We calculated the volume per atom and density of 7 crystals of two elements. The calculations used LDA-PZ and were run in ABINIT. The mean atomic mass is not a result of the calculations. It follows from the formula.

| crystal | mean atomic mass (u) | volume per atom (Å³) | density (g/cm³) |
|---|---|---|---|
| WC (WC type) | 97.93 | 10.15 | 16.0 |
| YSe (rock salt) | 83.94 | 22.45 | 6.2 |
| RuSi (CsCl type) | 64.58 | 12.19 | 8.8 |
| ZnCu (CsCl type) | 64.46 | 11.81 | 9.1 |
| YAl3 (Cu3Au type) | 42.46 | 18.38 | 3.8 |
| FeSi2 (P4/mmm) | 37.34 | 11.94 | 5.2 |
| TiB2 (P6/mmm) | 23.16 | 8.22 | 4.7 |

At the top of the range in density is WC, with 16.0 g/cm³. At the bottom is YAl3, with 3.8 g/cm³. Crystals with a higher mean atomic mass mostly have a higher density as well. An exception to the trend: YSe has a higher mean atomic mass than ZnCu (83.94 u against 64.46 u), but a lower density (6.2 g/cm³ against 9.1 g/cm³). YSe has heavier atoms than ZnCu, yet a lower density. Its atoms take up more room (22.45 Å³ against 11.81 Å³ per atom). That accounts for the lower density.

With LDA-PZ, volumes tend to be slightly too small. This makes the densities slightly too high.